Computed surface energy, work function, density of states near the Fermi level and mean nearest-neighbour distance of films that contain hafnium

For 10 films that contain hafnium, the surface energy, work function, density of states near the Fermi level and mean nearest-neighbour distance given below were calculated with PBEsol using VASP.

| crystal | crystal structure | film | surface energy (J/m²) | work function (eV) | DOS within 0.2 eV of the Fermi level (states/eV per atom) | mean nearest-neighbour distance (Å) |
|---|---|---|---|---|---|---|
| LuZrHf2(11-20) | P-6m2 | 4.8 Å | 1.7 | 3.3 | 1.5 | 2.9874 |
| HfTa(11-20) | R-3m | 9.1 Å | 2.1 | 3.4 | 1.3 | 2.8397 |
| CaHfZnIr(110) | F-43m | 9.4 Å | 0.9 | 3.2 | 0.9 | 2.6980 |
| HfAlNi(10-10) | P-62m | 5.9 Å | 2.5 | 4.0 | 0.9 | 2.5025 |
| HfCoNiSi2(100) | P4/nmm | 7.4 Å | 2.7 | 4.7 | 0.8 | 2.3084 |
| Zr5HfN6(010) | C2/m | 4.8 Å | 3.0 | 3.2 | 0.7 | 2.1988 |
| HfMoP2(010) | Imm2 | 8.6 Å | 2.6 | 4.6 | 0.6 | 2.4553 |
| Hf4CN3(010) | C2/m | 6.4 Å | 3.3 | 3.5 | 0.5 | 2.1359 |
| HfSi2(001) | Cmcm | 5.5 Å | 1.9 | 4.4 | 0.4 | 2.5246 |
| ZrHf3Ti2N6(100) | C2/m | 14.1 Å | 3.0 | 3.1 | 0.4 | 2.1388 |

The mean nearest-neighbour distance is largest for LuZrHf2(11-20), with 2.9874 Å, and smallest for Hf4CN3(010), with 2.1359 Å. A higher surface energy tends to go with a smaller mean nearest-neighbour distance, although not in every case. LuZrHf2(11-20) has a higher surface energy than CaHfZnIr(110) (1.7 J/m² against 0.9 J/m²), yet its mean nearest-neighbour distance is larger, at 2.9874 Å against 2.6980 Å.